**Calculated density and volume per atom for crystals of three elements**

I ran PBE calculations in VASP 6.6.1 for 7 crystals of three elements, and the table collects their density and volume per atom. Mean atomic masses are not from the calculations but from the formulas.

| crystal | structure | density (g/cm³) | mean atomic mass (u) | volume per atom (Å³) |
|---|---|---|---|---|
| Be4TeSe3 | P2_1 | 4.45 | 50.1 | 18.69 |
| Cu5SnO2 | P4/mmm | 6.53 | 58.6 | 14.88 |
| CaNiN2 | Pmmn | 4.32 | 31.7 | 12.19 |
| ZnCd5S6 | P3m1 | 4.56 | 68.3 | 24.89 |
| Al2ClF | Cmmm | 2.42 | 27.1 | 18.56 |
| HfGa2As2 | P-3m1 | 7.09 | 93.6 | 21.90 |
| ZrHfSe3 | R-3m | 6.45 | 101.3 | 26.09 |

On the whole, density rises with mean atomic mass in this table, with some exceptions. One exception is ZnCd5S6: its mean atomic mass is higher than that of Cu5SnO2 (68.3 u against 58.6 u), yet its density is lower (4.56 g/cm³ against 6.53 g/cm³). Volume per atom: 24.89 Å³ for ZnCd5S6, 14.88 Å³ for Cu5SnO2. This is why ZnCd5S6 ends up less dense despite its heavier atoms. Density is mass per atom divided by volume per atom, and the volume ratio wins. Of all entries, HfGa2As2 has the highest density, at 7.09 g/cm³, and Al2ClF has the lowest, at 2.42 g/cm³.